This table holds change in volume per atom and distance to the site's neighbours of 10 iron-doped crystals. Each value is a PET-OMat-S+D3(BJ) result from UPET 0.3.1.

```
crystal    crystal structure                                                                 defect  change in volume (%)  mean distance to neighbours (Å)
Al2O3                   R-3c                                             Fe-doped, cell of 40 atoms                   1.3                           2.0046
Ba2HfTiO6              Fm-3m                                             Fe-doped, cell of 40 atoms                  -0.1                           2.0220
CaLa2RuO6                R-3                                             Fe-doped, cell of 40 atoms                   0.0                           2.0230
BP                  wurtzite                                             Fe-doped, cell of 36 atoms                   1.8                           2.0999
MoS2                P6_3/mmc  Fe-doped, +0.75% biaxial strain in the (0001) plane, cell of 24 atoms                  -0.8                           2.3097
CdSiP2                 I-42d                                             Fe-doped, cell of 40 atoms                  -1.7                           2.3129
GaInP2                  P3m1                                             Fe-doped, cell of 36 atoms                  -0.7                           2.3306
GaSe                P6_3/mmc                                             Fe-doped, cell of 32 atoms                  -0.6                           2.4085
InAs                wurtzite                                             Fe-doped, cell of 36 atoms                  -1.8                           2.4135
Ga3InTe4                P3m1                                             Fe-doped, cell of 32 atoms                  -0.9                           2.5819
```

Of all entries, Fe-doped Ga3InTe4 shows the largest distance to the site's neighbours (2.5819 Å) and Fe-doped Al2O3 the smallest (2.0046 Å). Mostly, the change in volume per atom is smaller in crystals whose distance to the site's neighbours is larger. Against the trend, Fe-doped BP has a larger distance to the site's neighbours than Fe-doped Ba2HfTiO6, 2.0999 Å against 2.0220 Å, and a change in volume per atom that is larger, 1.8 % against -0.1 %. Also against the tendency: Fe-doped GaSe has a larger distance to the site's neighbours than Fe-doped MoS2 (2.4085 Å and 2.3097 Å), while its change in volume per atom is larger (-0.6 % and -0.8 %). Split the table into the 3 crystals that contain oxygen and the rest. The mean distance to the site's neighbours is 2.0165 Å in the first group and 2.3510 Å in the second.